Calculated maximum zone-centre phonon frequency without LO shift and phonon-limited resistivity at 300 K for crystals of three elements

For 15 crystals of three elements, the maximum zone-centre phonon frequency without LO shift and phonon-limited resistivity at 300 K were calculated with PBEsol using the unnamed code, and the table gives the results.

```
crystal   structure  max. phonon at Γ, no LO shift (cm⁻¹)  resistivity from phonons at 300 K (μΩ cm)
Hf2InN     P6_3/mmc                                   542                                       23.1
NbW2Si6        Fmmm                                   417                                       17.0
Y3Zn2Cu      P4/mmm                                   156                                       69.0
ScNbC2         R-3m                                   696                                       20.5
NbVMo2       P4/mmm                                   284                                        4.9
NiCu2Pt      P4/mmm                                   254                                        6.6
Zr2Mo3N5      P-6m2                                   593                                       42.6
Nb2SnC     P6_3/mmc                                   650                                       14.8
Al3Co2Ag     P4/mmm                                   374                                       11.3
AlCuMo         Imma                                   547                                       38.9
Sr3MgO        Pm-3m                                   194                                       40.0
InCu4Au       F-43m                                   322                                        9.8
Y3GaO         Pm-3m                                   448                                       24.5
TiAl6W       P4/mmm                                   374                                       46.6
AlNiCu         P3m1                                   347                                        7.8
```

At 69.0 μΩ cm, the phonon-limited resistivity at 300 K of Y3Zn2Cu is the highest in the set, and at 4.9 μΩ cm, that of NbVMo2 is the lowest. Sorting by the maximum zone-centre phonon frequency without LO shift leaves the phonon-limited resistivity at 300 K without a clear pattern.